**Crystals of space group I-42d that contain oxygen compared by maximum atomic spin moment and lattice parameter a**

This table covers 8 crystals of space group I-42d that contain oxygen. Its columns give the maximum atomic spin moment and lattice parameter a, computed with PBE+U using VASP 6.6.1. The mean atomic mass needs no calculation of this kind. You can read it off the formula.

| crystal | max. spin moment of an atom (μB) | mean atomic mass (u) | a (Å) |
|---|---|---|---|
| Cs5Mn3O6 | 4.43 | 66.10 | 9.028 |
| Rb5FeCo2O6 | 4.09 | 49.79 | 8.727 |
| Cs5MnFe2O6 | 4.32 | 66.23 | 8.976 |
| Rb5Fe3O6 | 4.12 | 49.35 | 8.795 |
| Rb3K2Mn3O6 | 4.43 | 42.53 | 8.751 |
| K5Fe3O6 | 4.12 | 32.79 | 8.605 |
| Cs5Fe3O6 | 4.11 | 66.29 | 8.653 |
| Rb5Mn3O6 | 4.44 | 49.15 | 8.900 |

Put the lattice parameter a next to the maximum atomic spin moment. Where the lattice parameter a is larger, the maximum atomic spin moment is mostly larger as well. Rb5FeCo2O6 and K5Fe3O6 break the pattern. The lattice parameter a of Rb5FeCo2O6 is larger: 8.727 Å against 8.605 Å. But its maximum atomic spin moment is smaller: 4.09 μB against 4.12 μB. Go down a group with one element: K5Fe3O6 8.605 Å, Rb5Fe3O6 8.795 Å, Cs5Fe3O6 8.653 Å. The lattice parameter a does not follow one direction along the way. In the table, Cs5Mn3O6 has the largest lattice parameter a. That value is 9.028 Å. At the other end sits K5Fe3O6, with 8.605 Å. Take the 4 crystals that contain manganese as one group. Their lattice parameter a averages 8.914 Å. Everything else averages 8.695 Å.

Calculations like these do not tell us whether all of these crystals can be made. Some of them exist only on paper.